**Computed change in volume per atom, maximum gap near the Fermi level and distance to the site's neighbours for point defects in crystals that contain sulfur**

We calculated the change in volume per atom, maximum gap near the Fermi level and distance to the site's neighbours of 10 point defects in crystals that contain sulfur using r2SCAN+rVV10 as implemented in VASP, and the results are collected in the following table.

\begin{tabular}{lrrrrr}
\hline
crystal & crystal structure & defect & change in volume (\%) & max. gap near the Fermi level (eV) & mean distance to neighbours (Å) \\
\hline
BeS & zinc blende & 12.5\% Br & 3.477 & 2.3 & 2.483 \\
BaS & rock salt & 25\% La & -7.058 & 1.8 & 3.119 \\
SnS2 & CdI2 type & Pd-doped, cell of 27 atoms & -1.504 & 1.4 & 2.413 \\
PdGeS3 & C2/m & 25\% Pt & 0.142 & 1.3 & 2.328 \\
ZnPbS2 & R3m & F-doped, cell of 28 atoms & -1.400 & 1.1 & 2.225 \\
Ge2SeS & Pmn2\_1 & 12.5\% Cl & 0.004 & 1.0 & 2.740 \\
HgPbS2 & R3m & 7.14\% As & 0.303 & 0.8 & 2.607 \\
CdCu2GeS4 & Pmn2\_1 & 6.25\% Br & 2.341 & 0.6 & 2.649 \\
HfS2 & CdI2 type & Ni-doped, cell of 27 atoms & -1.715 & 0.5 & 2.342 \\
PtS2 & CdI2 type & 2.78\% Sb & -1.200 & 0.3 & 2.617 \\
\hline
\end{tabular}

The change in volume per atom is largest for BeS with 12.5% Br (3.477 %) and smallest for BaS with 25% La (-7.058 %). The change in volume per atom does not follow the distance to the site's neighbours in any evident way across this set.